The table below gives the Grüneisen parameter, lattice thermal conductivity at 300 K and electronic permittivity of 6 crystals that contain potassium, as calculated with PBEsol in VASP. Unlike the other columns, the mean atomic mass requires no calculation, being fixed by the formula.

| crystal | Grüneisen parameter at 300 K | lattice thermal conductivity at 300 K (W/(m K)) | electronic relative permittivity | mean atomic mass (u) |
|---|---|---|---|---|
| KMgSb (P4/nmm) | 1.25 | 3.25 | 7.756 | 62 |
| K2Se (antifluorite) | 1.32 | 2.67 | 3.360 | 52 |
| KF (rock salt) | 1.62 | 5.58 | 2.019 | 29 |
| K2O (antifluorite) | 1.65 | 3.48 | 3.204 | 31 |
| KInSe2 (I4/mcm) | 1.28 | 1.78 | 6.139 | 78 |
| KNaTe (P4/nmm) | 1.46 | 1.41 | 4.375 | 63 |

The values of electronic permittivity lie between 2.019, found for KF, and 7.756, found for KMgSb. As a rule, the electronic permittivity and the Grüneisen parameter move in opposite directions in this table, although individual crystals may depart from this. An exception is found in K2O and KF. The electronic permittivity of K2O is higher (3.204 against 2.019), but its Grüneisen parameter, at 1.65, is larger than that of KF, at 1.62.